Crystals of space group C2/c and their calculated mean nearest-neighbour distance, formation energy and density

Listed below are mean nearest-neighbour distance, formation energy and density for 18 crystals of space group C2/c. None of the values is measured, since all come from MACE-MPA-0 calculations in MACE.

```
crystal   mean nearest-neighbour distance (Å)  formation energy (eV/atom)  density (g/cm³)
Ta3WC4                                   2.19                     -0.4406           14.600
Co2Ir                                    2.55                      0.0152           14.078
Fe2Pd                                    2.58                      0.0447            9.010
Zr2NbN3                                  2.26                     -1.4890            7.416
SrCuPbO3                                 2.18                     -1.5906            7.374
ScTaO4                                   1.95                     -3.3043            7.057
CuAg2O3                                  2.00                     -0.3929            6.687
TaP4                                     2.26                     -0.3464            5.904
LiTaGeO5                                 1.85                     -2.4874            5.424
Co2NiSi6                                 2.32                     -0.4693            4.869
Ga2Ge2O7                                 1.78                     -1.8863            4.778
BaNaCuO2                                 2.09                     -1.6300            4.736
NaSbO2                                   2.08                     -1.6548            4.564
SrCa2Te3                                 3.21                     -1.7023            4.413
ScGaO3                                   1.88                     -2.7020            4.135
Sc2Ge2O7                                 1.82                     -2.7060            4.080
LiNbO3                                   1.95                     -2.6088            3.895
Al2O3                                    1.80                     -3.0741            2.820
```

Across the table, the formation energy is highest for Fe2Pd and lowest for ScTaO4. The two values are 0.0447 eV/atom and -3.3043 eV/atom. Where the mean nearest-neighbour distance is larger, the formation energy is usually higher as well. SrCa2Te3 runs against this tendency when compared with CuAg2O3. Its mean nearest-neighbour distance is larger, with 3.21 Å as opposed to 2.00 Å. Its formation energy, however, is lower, with -1.7023 eV/atom as opposed to -0.3929 eV/atom. Crystals that contain scandium number 3 in this table. Their mean formation energy is -2.9041 eV/atom, compared with -1.3142 eV/atom for the others.